Using VASP with PBE, the density and volume per atom were calculated for 16 crystals that contain osmium, and the table below gives the values.

```
crystal   structure  density (g/cm³)  volume per atom (Å³)
Ti2OsB2      P4/mmm              5.5                  18.6
Li3Os    Cu3Au type              6.7                  13.0
Ti2OsC6       Fm-3m              7.9                   8.4
KOs3       P6_3/mmc              9.4                  26.9
Zr11Os4       Fm-3m              9.5                  20.5
CuOsB3         R-3c              9.6                   9.9
TbOsB      P6_3/mmc             11.9                  16.7
OsH2           P4mm             12.2                   8.8
PrOs4B       P4/mmm             14.1                  17.9
LiOs2        P6/mmm             14.9                  14.4
CuOs             C2             15.8                  13.4
NiOs         P4/mmm             16.4                  12.6
CsOs3    Cu3Au type             16.4                  17.8
Os3N     Cu3Au type             18.1                  13.4
CdOs3    Cu3Au type             18.2                  15.6
Os2H           R-3m             20.4                  10.3
```

Os2H has the highest density in the table, 20.4 g/cm³, and Ti2OsB2 the lowest density, 5.5 g/cm³. As far as this table shows, the density cannot be told from the volume per atom. Density follows from two quantities: the mean atomic mass and the volume per atom. Dividing the first, in u, by the second, in Å³, and multiplying by 1.6605 yields g/cm³.